The table contains 15 crystals that contain sodium. For each crystal it shows the minimum optical phonon frequency, formation energy, bulk modulus and mean nearest-neighbour distance, calculated with MACE-MPA-0 in MACE.

| crystal | min. optical phonon at Γ (cm⁻¹) | formation energy (eV/atom) | bulk modulus (GPa) | mean nearest-neighbour distance (Å) |
|---|---|---|---|---|
| NaYZr2O6 (Fm-3m) | −306.3 | −3.001 | 167 | 2.2412 |
| NaHf2BiO6 (R3) | 92.9 | −2.849 | 120 | 2.1225 |
| NaLa3Au2O6 (C2/m) | −56.1 | −2.498 | 78 | 2.1530 |
| NaLaSO (P4/nmm) | 57.5 | −2.359 | 60 | 2.5584 |
| Na6IClO2 (P4/mmm) | 65.5 | −1.461 | 29 | 2.5257 |
| Na3CuBr4 (P-43m) | 29.2 | −1.314 | 17 | 2.6419 |
| NaLiAl2S4 (C222_1) | 28.4 | −1.224 | 37 | 2.3356 |
| NaLiAl2Se4 (C222_1) | 22.7 | −1.039 | 28 | 2.4717 |
| NaBiTe2 (Fdd2) | 29.8 | −0.531 | 18 | 3.0396 |
| Na5AuSb2 (R-3m) | 36.4 | −0.449 | 24 | 3.0107 |
| NaTi2AsC (P4mm) | 112.8 | −0.394 | 59 | 2.2835 |
| CsNa2As (Heusler) | 73.6 | −0.276 | 21 | 3.3388 |
| CsNaCd8As6 (Pmmm) | −73.7 | −0.198 | 24 | 2.8953 |
| Na2AgSn (P6_3/mmc) | 34.5 | −0.164 | 29 | 3.0525 |
| NaAlGe (half-Heusler) | 229.6 | −0.022 | 42 | 2.7656 |

- The bulk modulus and the mean nearest-neighbour distance tend to move in opposite directions: a higher bulk modulus usually goes with a smaller mean nearest-neighbour distance.
- Na2AgSn and Na3CuBr4 do not follow this tendency. Na2AgSn has the higher bulk modulus (29 GPa against 17 GPa), but its mean nearest-neighbour distance is larger (3.0525 Å against 2.6419 Å).
- The tendency also fails for NaAlGe and NaLiAl2Se4. NaAlGe has the higher bulk modulus of the two (42 GPa and 28 GPa), yet the mean nearest-neighbour distance of NaAlGe, 2.7656 Å, is larger than the 2.4717 Å of NaLiAl2Se4.
- Among these crystals, the bulk modulus ranges from 17 GPa for Na3CuBr4 to 167 GPa for NaYZr2O6.

A reminder on reading the phonon table: negative entries are not real negative frequencies but imaginary ones. Where they appear, the structure is not stable in this form.